Comparing band gap and formation energy in crystals of space group Imm2

Here we have 9 crystals of space group Imm2, and for each one the table lists the band gap and formation energy, all calculated with PBEsol in VASP 6.6.1.

\begin{tabular}{lrr}
\hline
crystal & band gap (eV) & formation energy (eV/atom) \\
\hline
Y2Ga3Sb5 & 0.00 & -0.233 \\
AlNiCu & 0.00 & -0.359 \\
Ca2MgCuPd & 0.00 & -0.361 \\
BaSrMgO3 & 1.41 & -2.533 \\
BaTi2SnO6 & 1.42 & -2.797 \\
Al3Ga2P5 & 1.47 & -0.503 \\
ScAl2GaO6 & 2.65 & -2.865 \\
HfAl2PbO6 & 2.86 & -2.750 \\
MgSc2ZnAl2O8 & 3.75 & -3.007 \\
\hline
\end{tabular}

If we take just the 5 crystals that contain oxygen, their band gap averages 2.42 eV, against 0.37 eV for the other crystals. Most of the time, the crystal with the larger band gap is the one with the lower formation energy. Not every pair fits. With 1.47 eV, Al3Ga2P5 has a larger band gap than BaSrMgO3 (1.41 eV), and still its formation energy of -0.503 eV/atom is higher than that of BaSrMgO3, -2.533 eV/atom.